Using VASP with PBEsol, the substitution energy and maximum gap near the Fermi level were calculated for 8 germanium-doped crystals that contain oxygen, and the results are collected below.

| crystal | crystal structure | defect | substitution energy (eV) | max. gap near the Fermi level (eV) |
|---|---|---|---|---|
| CO2 | P3_121 | Ge-doped, cell of 27 atoms | -1.978 | 5.24 |
| BaAl2Si2O8 | P-3 | Ge-doped, cell of 39 atoms | 3.677 | 4.72 |
| Li2SiO3 | Cmc2_1 | Ge-doped, cell of 36 atoms | 3.454 | 4.67 |
| Al2O3 | C2/m | Ge-doped, cell of 60 atoms | 5.641 | 2.99 |
| AlGaO3 | Cm | Ge-doped, cell of 30 atoms | 5.332 | 2.45 |
| AlBiO3 | R3c | Ge-doped, cell of 40 atoms | 1.277 | 1.86 |
| GaInO3 | R3c | Ge-doped, cell of 40 atoms | 1.434 | 1.46 |
| Ni2SiO4 | spinel | Ge-doped, cell of 28 atoms | 2.970 | 0.59 |

Within this set, the substitution energy shows no consistent dependence on the maximum gap near the Fermi level.

The defects considered are neutral. Their energies are given for exchange of atoms with the pure elements.